# Record of lattice parameters a for crystals of space group R-3m

For 8 crystals of space group R-3m, the lattice parameters a were calculated with r2SCAN+rVV10 using the unnamed code. The results are tabulated below. Mean atomic masses were taken from the formulas, not from the calculations.

```
crystal,a (Å),mean atomic mass (u)
Bi,4.52,209.0
NiCl2,3.45,43.2
PbI2,4.56,153.7
CoCl2,3.52,43.3
Y2C,3.61,63.3
Sb,4.33,121.8
As,3.76,74.9
Bi2Te2Se,4.30,150.4
```

The lattice parameter a ranged from 3.45 Å for NiCl2 up to 4.56 Å for PbI2. The table showed a tendency for the lattice parameter a to be larger in crystals whose mean atomic mass was higher. One case ran the other way: Bi, with the higher mean atomic mass (209.0 u against 153.7 u for PbI2), had a lattice parameter a of 4.52 Å, smaller than the 4.56 Å of PbI2.